# Point defects in crystals that contain tin: calculated density of states near the Fermi level and defect formation energy

For 6 point defects in crystals that contain tin, density of states near the Fermi level and defect formation energy were computed using PBEsol in SIESTA, and the results are collected below.

```
crystal     crystal structure                                      defect  DOS within 0.4 eV of the Fermi level (states/eV per atom)  defect formation energy (eV)
GeSn                 wurtzite            O interstitial, cell of 37 atoms                                                       0.06                         −1.15
InAu2Sn2Sb              P-4m2                Sb vacancy, cell of 23 atoms                                                       0.42                          0.47
ScSn3                P6_3/mmc         Sc-on-Sn antisite, cell of 24 atoms                                                       0.59                         −1.63
CoCuSn2                 P-3m1                Co vacancy, cell of 35 atoms                                                       0.62                          0.15
Ni2AuSn               Heusler         Ni-on-Sn antisite, cell of 32 atoms                                                       0.66                          1.46
Ni3Sn                    Pmmn  Ni vacancy (site 2 of 2), cell of 31 atoms                                                       0.80                          0.79
```

Crystals with a higher defect formation energy mostly have a higher density of states near the Fermi level as well, though not in every case. Not every pair fits. The O interstitial in GeSn has −1.15 eV for the defect formation energy and the Sc-on-Sn antisite in ScSn3 has −1.63 eV, but the density of states near the Fermi level of the O interstitial in GeSn (0.06 states/eV per atom) is lower than that of the Sc-on-Sn antisite in ScSn3 (0.59 states/eV per atom). At 1.46 eV, the defect formation energy of the Ni-on-Sn antisite in Ni2AuSn is the highest in the set, while the Sc-on-Sn antisite in ScSn3 sits at the bottom with −1.63 eV.

Neutral defects only. Atoms are exchanged with the pure elements in computing the energies.